Table of mean nearest-neighbour distance and energy above the bulk for single layers that contain sulfur

Using UPET with PET-MAD-S 1.6+D3(BJ), the mean nearest-neighbour distance and energy above the bulk were calculated for 7 single layers that contain sulfur. The table shows the results.

| crystal | mean nearest-neighbour distance (Å) | energy above the bulk (J/m²) |
|---|---|---|
| WMo2S6 | 2.40 | 0.49 |
| W2MoSeS5 | 2.42 | 0.48 |
| HfS2 | 2.54 | 0.34 |
| W2Se3S | 2.46 | 0.44 |
| Hf2Se3S | 2.60 | 0.34 |
| ZrPtSe2S2 | 2.48 | 0.38 |
| WMo3Se7S | 2.49 | 0.45 |

- In most cases, a crystal with a larger mean nearest-neighbour distance has a lower energy above the bulk.
- The tendency does not hold for WMo3Se7S and W2Se3S: WMo3Se7S has the larger mean nearest-neighbour distance, 2.49 Å against 2.46 Å, but a higher energy above the bulk, 0.45 J/m² against 0.44 J/m².
- Splitting the table, the 4 crystals that contain tungsten give a mean energy above the bulk of 0.46 J/m² and the remaining ones 0.35 J/m².